Using VASP 6.6.1 with r2SCANh, the minimum direct gaps were calculated for 12 crystals that contain oxygen. The table shows the results. Structures were not relaxed with the method used here but earlier, with r2SCAN. The mean atomic mass follows from the chemical formula alone and did not need any calculation.

```
crystal	minimum direct gap (eV)	mean atomic mass (u)
TiRuO3 (R3c)	1.26	39.4
Mg2HfTiO6 (Fm-3m)	2.66	37.1
Ba2Bi2O5 (P2_1/c)	3.00	85.8
V2O5 (Pmmn)	3.21	26.0
SnO2 (P6_222)	3.58	50.2
AgNbO3 (R-3)	3.60	49.8
Sr2ScNbO6 (I4/m)	4.37	40.9
TiO2 (P6_222)	4.88	26.6
Sc2TaNbO8 (P2)	5.04	41.0
Li3VO4 (I-42m)	5.40	17.0
HfO2 (P2_1/c)	5.49	70.2
LuScTa2O8 (P2)	5.53	59.2
```

No clear connection between mean atomic mass and minimum direct gap appears among the crystals listed. For the 3 crystals that contain titanium, the minimum direct gap averages 2.93 eV. The other crystals average 4.36 eV. Looking at the minimum direct gap column, the largest value belongs to LuScTa2O8 (5.53 eV) and the smallest to TiRuO3 (1.26 eV).